The table below lists the calculated maximum shift of a host atom, maximum atomic spin moment and outward shift of the neighbours of 18 calcium vacancies. All values were obtained with PBEsol in VASP 6.6.1.

| crystal | crystal structure | defect | max. shift of a host atom (Å) | max. spin moment of an atom (μB) | mean outward shift of neighbours (Å) |
|---|---|---|---|---|---|
| CaCdO2 | P-4m2 | Ca vacancy, cell of 31 atoms | 0.3 | 0.285 | 0.3 |
| CaNi2O4 | I4_1/a | Ca vacancy, cell of 27 atoms | 1.2 | 0.732 | 0.3 |
| Ca2BrN | R-3m | Ca vacancy, cell of 27 atoms | 0.2 | 0.357 | 0.2 |
| SrCaF4 | R-3m | Ca vacancy, cell of 23 atoms | 0.2 | 0.188 | 0.2 |
| CaSnO3 | R-3 | Ca vacancy, cell of 29 atoms | 0.2 | 0.300 | 0.2 |
| K3Ca2SbO6 | Fddd | Ca vacancy, cell of 23 atoms | 0.2 | 0.252 | 0.2 |
| CaCO3 | R-3c | Ca vacancy, cell of 39 atoms | 0.2 | 0.131 | 0.2 |
| CsCaF3 | cubic perovskite | Ca vacancy, cell of 34 atoms | 0.3 | 0.206 | 0.2 |
| CaF2 | fluorite | Ca vacancy, cell of 47 atoms | 0.1 | 0.148 | 0.1 |
| Rb2Ca2SbAs | P4mm | Ca vacancy, +1.5% biaxial strain in the (001) plane, cell of 23 atoms | 0.6 | 0.165 | 0.1 |
| CaHfO2F2 | R3m | Ca vacancy, cell of 23 atoms | 0.2 | 0.311 | 0.1 |
| CaLi2SiO4 | I-42m | Ca vacancy, cell of 31 atoms | 0.2 | 0.194 | 0.1 |
| CaIn2O4 | spinel | Ca vacancy, cell of 27 atoms | 0.1 | 0.382 | 0.1 |
| CaMg4O5 | R-3m | Ca vacancy, cell of 39 atoms | 0.1 | 0.199 | 0.1 |
| CaSeO4 | I4_1/a | Ca vacancy, cell of 23 atoms | 0.2 | 0.211 | 0.0 |
| CaMnSi | P4/nmm | Ca vacancy, cell of 23 atoms | 0.2 | 2.013 | 0.0 |
| CaTaFe4 | F-43m | Ca vacancy, cell of 23 atoms | 0.3 | 1.935 | -0.1 |
| CaLiN | Pnma | Ca vacancy, cell of 23 atoms | 2.1 | 0.317 | -0.4 |

Within this set, maximum shift of a host atom and maximum atomic spin moment vary without an evident link. Of all the entries, the Ca vacancy in CaMnSi shows the largest maximum atomic spin moment and the Ca vacancy in CaCO3 the smallest: 2.013 μB against 0.131 μB.